# Crystals of space group Cmcm: band gaps

For 8 crystals of space group Cmcm, we calculated the band gaps with HSE06, running the unnamed code. Here is what came out. All geometries come from an earlier relaxation with PBEsol. The mean atomic mass is not a calculated result. It follows directly from the formula.

| crystal | mean atomic mass (u) | band gap (eV) |
|---|---|---|
| MgSeO4 | 28 | 5.2 |
| Hf3N2O3 | 76 | 4.6 |
| Ge3N2O3 | 37 | 3.2 |
| VSe | 65 | 2.3 |
| Si | 28 | 1.0 |
| SrCuTeO | 74 | 0.0 |
| GdYCuO4 | 53 | 0.0 |
| Fe4O5 | 34 | 0.0 |

As far as this table goes, the mean atomic mass and the band gap look unrelated.